The values in the following table are the elastic constant C13, density and minimum optical phonon frequency of 12 crystals of space group P-6m2. I obtained them from PET-OMat-S calculations carried out in UPET.

| crystal | C13 (GPa) | density (g/cm³) | min. optical phonon at Γ (cm⁻¹) |
|---|---|---|---|
| V3Mn3Sn2 | 61 | 7.927 | 96.50 |
| CaLiAs | 9 | 3.106 | 93.72 |
| Al3Rh | 62 | 4.912 | 84.55 |
| Ca2AgAuP2 | 35 | 5.829 | 61.36 |
| Ba2CuAuAs2 | 30 | 6.978 | 56.68 |
| Fe2CoPd | 89 | 9.124 | 55.89 |
| LiCe2ZnIn2 | 27 | 6.811 | 53.15 |
| ScAl3C3 | 40 | 2.818 | 51.35 |
| Mn2Fe9Co | 62 | 9.068 | 48.67 |
| Na2LiCuTe2 | 13 | 4.173 | 47.01 |
| Ag2AuPd | 82 | 12.565 | 36.34 |
| Al2AgSn2Sb | 50 | 6.222 | -69.51 |

Where one crystal has a higher density than another, its elastic constant C13 is usually higher too. Compare Ba2CuAuAs2 and Al3Rh. Although the density of Ba2CuAuAs2 (6.978 g/cm³) is higher than that of Al3Rh (4.912 g/cm³), the elastic constant C13 of Ba2CuAuAs2 (30 GPa) is lower than that of Al3Rh (62 GPa). Taking only the 3 crystals that contain aluminium, I get a mean density of 4.651 g/cm³. For the rest the mean is 7.287 g/cm³.

Imaginary frequencies are written here with a minus sign. When the table contains one, the structure is not stable in the form shown.